Results for crystals of space group Cmmm: minimum optical phonon frequency and lattice parameter a

For 19 crystals of space group Cmmm we calculated the minimum optical phonon frequency and lattice parameter a with rigid-ion Morse in LAMMPS 22 Jul 2025, and the results are in the table below.

| crystal | min. optical phonon at Γ (cm⁻¹) | a (Å) |
|---|---|---|
| CaZnO2 | 30.7 | 7.92 |
| MgZnO2 | 62.3 | 7.71 |
| Zr2Sn3O10 | 85.7 | 6.78 |
| Zr3GeO8 | 163.2 | 6.72 |
| TiSnO4 | 196.3 | 6.53 |
| Zr2TiSiO8 | −60.4 | 6.39 |
| TiGeO4 | 223.8 | 6.32 |
| TiSiGe2O8 | 205.9 | 6.24 |
| TiSi2SnO8 | −163.2 | 6.12 |
| Si3GeO8 | 192.2 | 6.06 |
| Si3SnO8 | −80.5 | 6.03 |
| Mg3ZnO4 | 170.2 | 5.97 |
| Ba4SrZr5O15 | 67.1 | 5.92 |
| Ba3Zr2SnO9 | 93.0 | 5.90 |
| Ba2SrSn3O9 | 87.3 | 5.81 |
| Sr3ZrSn2O9 | 81.5 | 5.79 |
| Ca3ZrSn2O9 | −130.1 | 5.72 |
| Ba2CaTi3O9 | 82.3 | 5.60 |
| BaSr2Ti3O9 | 94.4 | 5.59 |

The lattice parameter a and the minimum optical phonon frequency show no obvious trend against each other in this set. If you see a negative frequency in the phonon table, that is an imaginary mode, and it means the structure is not stable in the form given here.